The density, effective electron mass, effective hole mass and formation energy of 19 crystals of four elements are shown below. They were computed with VASP 6.6.1 at the PBEsol level.

```
crystal	structure	density (g/cm³)	electron mass (mₑ)	hole mass (mₑ)	formation energy (eV/atom)
Li4Al3GaO8	P1	3.092	0.46	3.48	-2.625
Mg2Cd4SeS5	P3m1	4.151	0.15	0.38	-0.864
Al3GaSbAs3	R3m	4.235	0.09	0.16	-0.301
Zn2BeCd3S6	P3m1	4.398	0.17	0.43	-0.684
Mg3HgTe3S	Pmm2	4.626	0.15	0.32	-0.708
Mg3Zn3Cd2Se8	Cmm2	4.643	0.12	0.32	-0.834
Mg2Ag2CS	P4mm	4.905	0.12	0.27	0.133
Al2Ga2InSb5	C2	5.080	0.03	0.08	-0.104
LiInCd2Se4	I-42m	5.081	0.13	0.30	-0.701
Al2GaIn2Sb5	C2	5.134	0.03	0.07	-0.095
InTlTeS4	I-4	5.260	0.35	1.94	-0.221
BaSc2ZrO6	R32	5.261	0.66	0.95	-3.277
Zn4Te2SeS	Amm2	5.372	0.10	0.20	-0.522
Cd3TeSeS	Cm	5.526	0.06	0.14	-0.503
ZnBeCdTe3	Cc	5.697	0.12	0.23	-0.353
Y2AlGa2N5	Cm	5.776	0.80	0.56	-0.969
SnSbClO2	Cmcm	5.839	0.30	0.83	-1.333
YSc4In2N7	R3m	5.885	0.47	0.40	-1.384
KLaHf2O6	Amm2	7.684	0.62	1.33	-3.404
```

Most crystals with a larger effective electron mass show a lower formation energy. InTlTeS4 goes against this tendency when set beside Mg3Zn3Cd2Se8. Its effective electron mass is larger (0.35 mₑ against 0.12 mₑ). Its formation energy is higher (-0.221 eV/atom against -0.834 eV/atom). Averaged over the 4 crystals that contain oxygen, the formation energy is -2.660 eV/atom. Averaged over the others, it is -0.541 eV/atom. The formation energy of Mg2Ag2CS is 0.133 eV/atom. This is the highest value in the table. The formation energy of KLaHf2O6 is the lowest, at -3.404 eV/atom.